For 12 crystals of three elements I calculated the volume per atom, minimum direct gap and formation energy with SCAN+rVV10 in VASP. The results are in the table that follows.

| crystal | volume per atom (Å³) | minimum direct gap (eV) | formation energy (eV/atom) |
|---|---|---|---|
| AlGaSe2 (I4/mcm) | 23.341 | 0.3 | -0.643 |
| Pb2SeS (R-3m) | 27.449 | 0.5 | -0.590 |
| In3AsP2 (P-4m2) | 26.232 | 0.6 | -0.304 |
| HgSnS2 (P3m1) | 26.940 | 1.1 | -0.335 |
| Ga3AsP2 (I-4m2) | 20.879 | 1.6 | -0.413 |
| Al3AsP2 (P-4m2) | 21.105 | 1.7 | -0.682 |
| AlSiP (P3m1) | 20.304 | 2.3 | -0.437 |
| Hf2CN4 (P-3m1) | 12.005 | 3.0 | -1.401 |
| NaNbO3 (P4mm) | 12.335 | 3.1 | -2.823 |
| YVO4 (I4_1/amd) | 13.215 | 3.3 | -3.403 |
| GaBN2 (P-4m2) | 8.342 | 3.9 | -0.709 |
| MgHfO3 (R-3) | 11.187 | 5.6 | -3.572 |

Of all entries, In3AsP2 shows the highest formation energy (-0.304 eV/atom), while MgHfO3 shows the lowest formation energy (-3.572 eV/atom). Crystals with a larger minimum direct gap tend to have a lower formation energy, though not in every case. I find that HgSnS2 and AlGaSe2 break the tendency. HgSnS2 has the larger minimum direct gap (1.1 eV to 0.3 eV), while its formation energy, -0.335 eV/atom, is higher than that of AlGaSe2, -0.643 eV/atom.